Table of density of states near the Fermi level, mean nearest-neighbour distance and surface energy for films that contain ruthenium

With r2SCAN in VASP 6.6.1, we calculate the density of states near the Fermi level, mean nearest-neighbour distance and surface energy of 16 films that contain ruthenium and list them below.

```
crystal,crystal structure,film,DOS within 0.2 eV of the Fermi level (states/eV per atom),mean nearest-neighbour distance (Å),surface energy (J/m²)
AgRu(11-20),R-3m,9.5 Å,1.354,2.622,1.62
NiRuMo(001),C2/m,18.0 Å,1.015,2.534,3.07
GaRu3(100),I4/mmm,7.4 Å,1.355,2.551,2.54
AlRu(110),CsCl type,8.4 Å,0.808,2.572,2.44
TiRuO4(100),P-42_1m,4.6 Å,1.029,1.834,1.46
ZnRu2Ge(110),P4/mmm,4.2 Å,1.464,2.582,1.87
RuB2(100),Pmmn,7.1 Å,0.287,1.883,2.71
NiRuSi(10-10),P-62m,11.5 Å,0.931,2.375,2.17
IrRu(11-20),R-3m,6.7 Å,1.226,2.579,3.13
RuO2(100),rutile,11.2 Å,0.549,1.921,1.75
PtRu(110),P4/mmm,11.4 Å,1.395,2.655,2.61
RhRu2(001),C2/m,18.4 Å,1.050,2.619,2.63
Al3Cu3Ru4(100),C2/m,14.5 Å,0.713,2.506,1.47
Al4CuRu(11-20),R-3m,6.1 Å,0.594,2.455,1.49
Ti2CuRu(110),P4/mmm,4.3 Å,0.903,2.487,2.02
RuAs(001),Pnma,12.7 Å,0.675,2.449,1.55
```

- The mean nearest-neighbour distance ranges from 1.834 Å for TiRuO4(100) to 2.655 Å for PtRu(110).
- On the whole, the crystals with the larger mean nearest-neighbour distance also have the higher density of states near the Fermi level.
- Compare Al3Cu3Ru4(100) and TiRuO4(100). The mean nearest-neighbour distance of Al3Cu3Ru4(100) is larger, 2.506 Å against 1.834 Å, but its density of states near the Fermi level is lower: 0.713 states/eV per atom against 1.029 states/eV per atom.
- Likewise, RhRu2(001) has a larger mean nearest-neighbour distance than GaRu3(100) (2.619 Å against 2.551 Å), and still its density of states near the Fermi level of 1.050 states/eV per atom is lower than the 1.355 states/eV per atom we compute for GaRu3(100).
- GaRu3(100) and AlRu(110) have nearly the same mean nearest-neighbour distance, 2.551 Å and 2.572 Å, yet their density of states near the Fermi level differs clearly: 1.355 states/eV per atom against 0.808 states/eV per atom.